This table covers 9 crystals that contain aluminium. The columns give mean nearest-neighbour distance and density, calculated with PBEsol in VASP. The mean atomic mass is not a calculated result. It follows from the formula.

| crystal | mean atomic mass (u) | mean nearest-neighbour distance (Å) | density (g/cm³) |
|---|---|---|---|
| AlFeBi2O6 (C2/m) | 59.7 | 1.967 | 8.981 |
| Al7GaP4N4 (Pm) | 27.4 | 2.050 | 3.049 |
| Al4B4SbAsP6 (Imm2) | 33.4 | 2.137 | 3.291 |
| AlCo4Si3Ge4 (I-42m) | 53.1 | 2.338 | 6.454 |
| AlIn2Fe3Co6 (Immm) | 64.8 | 2.452 | 8.825 |
| AlGa2InSe6 (Cm) | 75.5 | 2.501 | 5.433 |
| AlGaIn2As4 (Amm2) | 78.3 | 2.511 | 5.121 |
| NdAl2Ni (Cmcm) | 64.2 | 2.519 | 5.844 |
| AlGa3Au2 (Pn-3m) | 105.0 | 2.617 | 9.477 |

Crystals with a higher mean atomic mass mostly have a larger mean nearest-neighbour distance as well. AlFeBi2O6 and Al4B4SbAsP6 break the trend. The mean atomic mass is higher for AlFeBi2O6 (59.7 u) than for Al4B4SbAsP6 (33.4 u). The mean nearest-neighbour distance is smaller for AlFeBi2O6 (1.967 Å) than for Al4B4SbAsP6 (2.137 Å). The mean nearest-neighbour distance is largest for AlGa3Au2 (2.617 Å) and smallest for AlFeBi2O6 (1.967 Å).